For 8 crystals of space group R-3, I calculated band gap and mean nearest-neighbour distance with r2SCAN in the unnamed plane-wave code, and the table collects them. Unlike the other columns, the mean atomic mass follows from the formula alone.

```
crystal   mean atomic mass (u)  band gap (eV)  mean nearest-neighbour distance (Å)
Li2TaVO6                    34          1.721                               1.9012
In2S3                       65          1.004                               2.5878
AlGa8Ni6                    62          0.000                               2.4183
ZrZnF6                      34          6.643                               2.0157
Ga2S3                       47          0.846                               2.4177
ZnGeS3                      47          1.320                               2.2880
V6Mo                        57          0.000                               2.5463
Al2S3                       30          2.714                               2.3828
```

The largest mean nearest-neighbour distance in the table belongs to In2S3 at 2.5878 Å, and the smallest to Li2TaVO6 at 1.9012 Å. By and large, the mean atomic mass is higher for crystals whose mean nearest-neighbour distance is larger.

Al2S3 goes against this: its mean nearest-neighbour distance is larger than that of Li2TaVO6 (2.3828 Å against 1.9012 Å), yet its mean atomic mass is lower, 30 u against 34 u. Similar mean nearest-neighbour distance doesn't guarantee similar mean atomic mass. For AlGa8Ni6 and Ga2S3, the mean nearest-neighbour distance is 2.4183 Å and 2.4177 Å, while the mean atomic mass is 62 u and 47 u. Each heavier member of the group gives a larger value of mean nearest-neighbour distance: Al2S3 2.3828 Å, Ga2S3 2.4177 Å, In2S3 2.5878 Å.